Minimum direct gap and lattice parameter c of crystals of space group I-42d that contain sulfur

We look at 7 crystals of space group I-42d that contain sulfur. The table gives their minimum direct gap and lattice parameter c. The values were calculated in VASP 6.6.1 with AM05.

| crystal | minimum direct gap (eV) | c (Å) |
|---|---|---|
| ScCuS2 | 1.4 | 11.28 |
| AgGaS2 | 1.0 | 10.53 |
| GaCuS2 | 0.9 | 10.50 |
| AlAgS2 | 1.9 | 10.48 |
| AlCuS2 | 1.8 | 10.47 |
| LiAlS2 | 3.5 | 10.17 |
| GeS2 | 2.7 | 9.00 |

Sort the crystals by lattice parameter c. The minimum direct gap then mostly falls. So a larger lattice parameter c tends to mean a smaller minimum direct gap. Not every pair follows the trend. Take ScCuS2 and GaCuS2, with a lattice parameter c of 11.28 Å and 10.50 Å. The minimum direct gap values are 1.4 eV and 0.9 eV. So the minimum direct gap of ScCuS2 is larger, against the trend.